We calculated the surface energy, ionisation energy and minimum direct gap of 10 films with (010) faces with PBEsol, using GPAW, and collected the results in the table below.

| crystal | crystal structure | film | surface energy (J/m²) | ionisation energy (eV) | minimum direct gap (eV) |
|---|---|---|---|---|---|
| SrCl2(010) | Pnnm | 10.0 Å | 0.3 | 7.482 | 5.0 |
| HfTiO4(010) | P2_1/m | 7.7 Å | 0.6 | 7.465 | 3.9 |
| ZnCl2(010) | Pna2_1 | 11.7 Å | 0.3 | 7.382 | 3.5 |
| Si2N2O(010) | Cmc2_1 | 5.5 Å | 2.1 | 6.400 | 2.8 |
| Ag2S(010) | Cmcm | 3.5 Å | 0.2 | 5.795 | 2.2 |
| CsBaI3(010) | Pnma | 7.9 Å | 0.2 | 5.487 | 3.5 |
| Ga3SbAs2(010) | Cc | 7.1 Å | 0.5 | 4.822 | 0.9 |
| Si3Ge4C(010) | Cm | 9.4 Å | 0.9 | 4.822 | 0.3 |
| CaH2(010) | Pnma | 5.3 Å | 0.8 | 4.311 | 3.2 |
| Cs2CuAuO2(010) | C2/m | 5.8 Å | 0.2 | 2.106 | 0.9 |

Across the table, the minimum direct gap and the ionisation energy mostly increased together. The comparison of CsBaI3(010) with Si2N2O(010) ran counter to this: a minimum direct gap of 3.5 eV against 2.8 eV came with an ionisation energy of 5.487 eV against 6.400 eV, so the ionisation energy of CsBaI3(010) was lower. CaH2(010) and Ag2S(010) also departed from the trend. Although the minimum direct gap of CaH2(010) (3.2 eV) was larger than that of Ag2S(010) (2.2 eV), the ionisation energy of CaH2(010) was lower, at 4.311 eV compared with 5.795 eV. Among these crystals, the ionisation energy was highest for SrCl2(010), with 7.482 eV, and lowest for Cs2CuAuO2(010), with 2.106 eV.